## Computed values of minimum direct gap and effective electron mass in crystals with the zinc-blende structure

This table covers 6 crystals with the zinc-blende structure. For each crystal it gives minimum direct gap and effective electron mass. The values come from LDA calculations run in Elk 10.4.9. The crystal structures were relaxed beforehand with PBE.

| crystal | minimum direct gap (eV) | electron mass (mₑ) |
|---|---|---|
| CdTe | 0.36 | 0.033 |
| CdS | 0.77 | 0.091 |
| CuI | 0.88 | 0.128 |
| CuCl | 0.37 | 0.173 |
| SiC | 4.49 | 0.295 |
| AlP | 2.86 | 0.323 |

Sorting by minimum direct gap gives a rough picture of the effective electron mass. Crystals with a larger minimum direct gap mostly also have a larger effective electron mass. Compare CdS with CuCl. The minimum direct gap is 0.77 eV for CdS and 0.37 eV for CuCl, so it is larger for CdS. The effective electron mass is 0.091 mₑ for CdS and 0.173 mₑ for CuCl, which is smaller for CdS. Of all crystals in the table, AlP has the largest effective electron mass, with 0.323 mₑ. CdTe has the smallest, with 0.033 mₑ.